So far, 11 crystals that contain nitrogen have been calculated with mBJ in VASP 6.6.1, and their band gaps are listed in the table. The crystal structures used here had been relaxed beforehand with rev-vdW-DF2. As for the mean atomic mass, it is given by the formula rather than computed.

```
crystal  structure  mean atomic mass (u)  band gap (eV)
AlB4N5          Cm                 14.03           3.39
B2PN          Pmm2                 16.65           1.94
BN        P6_3/mmc                 12.41           5.32
AlBN2         Pmm2                 16.45           4.50
AlBN2           Pm                 16.45           2.49
AlBN2         C2/m                 16.45           4.21
AlB2N3          Cm                 15.10           3.68
InBN2         Pmm2                 38.41           1.62
AlPN2         C2/m                 21.49           2.44
BN            Fmm2                 12.41           5.07
B3AsN2          Cm                 22.56           1.64
```

Crystals with a higher mean atomic mass mostly have a smaller band gap, though not in every case. Against this trend, AlBN2 (Pmm2) has a higher mean atomic mass than AlB4N5 (16.45 u and 14.03 u), but its band gap of 4.50 eV is larger than the 3.39 eV of AlB4N5.

The largest band gap in the table belongs to BN (P6_3/mmc), at 5.32 eV, and the smallest to InBN2, at 1.62 eV. Although B2PN and AlBN2 (C2/m) have nearly the same mean atomic mass (16.65 u and 16.45 u), their band gaps differ clearly, at 1.94 eV and 4.21 eV.